## Table of Young's modulus, Poisson's ratio, formation energy and longitudinal speed of sound for crystals that contain antimony

The table below lists the Young's modulus, Poisson's ratio, formation energy and longitudinal speed of sound of 7 crystals that contain antimony. All values were calculated with PBEsol in CP2K.

```
crystal                Young's modulus (GPa)  Poisson's ratio  formation energy (eV/atom)  longitudinal speed of sound (km/s)
Li2InSbSe4 (I-4m2)                        75            0.234                     -0.6915                                4.09
Al3SbAs2 (P3m1)                           87            0.263                     -0.2863                                5.29
LuNiSb (half-Heusler)                    166            0.239                     -0.8631                                4.45
LuPdSb (half-Heusler)                    129            0.290                     -1.0593                                4.14
LiSbSe2 (I4_1/amd)                        77            0.235                     -0.6273                                4.18
VNiSb (half-Heusler)                     133            0.336                     -0.0553                                5.14
NbFeSb (half-Heusler)                    216            0.296                     -0.2798                                5.79
```

The highest formation energy in this set belongs to VNiSb (-0.0553 eV/atom) and the lowest to LuPdSb (-1.0593 eV/atom). As a rule, where the formation energy is higher, the longitudinal speed of sound is higher too. Li2InSbSe4 and LuNiSb go against this tendency: Li2InSbSe4 has the higher formation energy (-0.6915 eV/atom against -0.8631 eV/atom), yet its longitudinal speed of sound is lower, 4.09 km/s against 4.45 km/s.